### Calculated densities of states near the Fermi level for crystals of two elements

For 13 crystals of two elements, the table gives the densities of states near the Fermi level as calculated with LDA in VASP 6.6.1. Before these calculations, the structures had been relaxed with another method, PBE. Unlike the other columns, the mean atomic mass is not calculated but taken from the formula.

| crystal | structure | DOS within 0.2 eV of the Fermi level (states/eV per atom) | mean atomic mass (u) |
|---|---|---|---|
| FeTe2 | Pnnm | 0.17 | 103.7 |
| BaSi2 | CdI2 type | 0.34 | 64.5 |
| NiCu5 | C2/m | 0.40 | 62.7 |
| MoP | WC type | 0.41 | 63.5 |
| IrO2 | P4_2/mnm | 0.50 | 74.7 |
| TiAg | P4/nmm | 0.50 | 77.9 |
| V2S5 | I4/mmm | 0.68 | 37.5 |
| Zr3O | P6_322 | 0.73 | 72.4 |
| FeGe | P2_13 | 0.95 | 64.2 |
| TaMn | Cmmm | 1.12 | 117.9 |
| V3Ge | Pm-3n | 1.52 | 56.4 |
| Ni3Pt | Cu3Au type | 1.77 | 92.8 |
| V3Ga | P6_3/mmc | 1.81 | 55.6 |

The density of states near the Fermi level and the mean atomic mass show no clear relation in this table. Splitting the table, the 3 crystals that contain vanadium give a mean density of states near the Fermi level of 1.34 states/eV per atom and the remaining ones 0.69 states/eV per atom.